## Calculated minimum direct gaps of crystals of two elements

Below, 18 crystals of two elements are listed together with their minimum direct gaps, which were obtained from LDA calculations in FLEUR MaX-R8.1. Before the values were calculated, the structures were relaxed with r2SCAN. The mean atomic mass is included for reference and follows from the formula rather than from the calculations.

```
crystal            minimum direct gap (eV)  mean atomic mass (u)
LaBr3 (P6_3/m)                         3.0                 94.66
CsCl (CsCl type)                       4.8                 84.18
BaCl2 (fluorite)                       5.3                 69.41
MgSe (NiAs type)                       2.2                 51.64
SiGe (Pmma)                            0.5                 50.36
Y2O3 (Ia-3)                            4.0                 45.16
BAs (zinc blende)                      3.2                 42.87
GeC (P3m1)                             3.1                 42.32
Si7Sn (P-4m2)                          0.3                 39.41
Ga2O3 (Pbcn)                           2.6                 37.49
GeO2 (Pa-3)                            1.2                 34.88
Si7Ge (P-43m)                          0.3                 33.65
TiO2 (Pnma)                            2.6                 26.62
CaF2 (Pnnm)                            6.5                 26.02
CaF2 (rutile)                          6.5                 26.02
LiO (P6_3/mmc)                         2.1                 11.47
MgH2 (Pbcn)                            3.4                  8.77
MgH2 (rutile)                          4.3                  8.77
```

No consistent trend of the minimum direct gap with the mean atomic mass could be identified in the table.